Calculated maximum atomic spin moments are tabulated for 7 crystals of space group P4/mmm. Calculations were done with WC in FLEUR. Prior to these calculations, all structures had been relaxed with PBEsol. No calculation was needed for the mean atomic mass, which follows directly from the formula.

```
crystal    mean atomic mass (u)  max. spin moment of an atom (μB)
LaFe2BiO6                  55.6                             2.378
Fe3Ni                      56.6                             2.602
Fe3Co2Ni                   57.3                             2.706
MnFeNi6                    57.9                             3.120
MnFePd6                    93.7                             3.746
MnFePt6                   160.2                             3.643
EuBi3                     194.7                             6.745
```

Where the maximum atomic spin moment is larger, the mean atomic mass is usually higher as well. Compare MnFePd6 (maximum atomic spin moment 3.746 μB, mean atomic mass 93.7 u) with MnFePt6 (maximum atomic spin moment 3.643 μB, mean atomic mass 160.2 u). MnFePd6 has the larger maximum atomic spin moment, yet the lower mean atomic mass. Down one group of the periodic table, the maximum atomic spin moment shows no steady trend: MnFeNi6 3.120 μB, MnFePd6 3.746 μB, MnFePt6 3.643 μB. The largest maximum atomic spin moment is found for EuBi3 (6.745 μB), the smallest for LaFe2BiO6 (2.378 μB).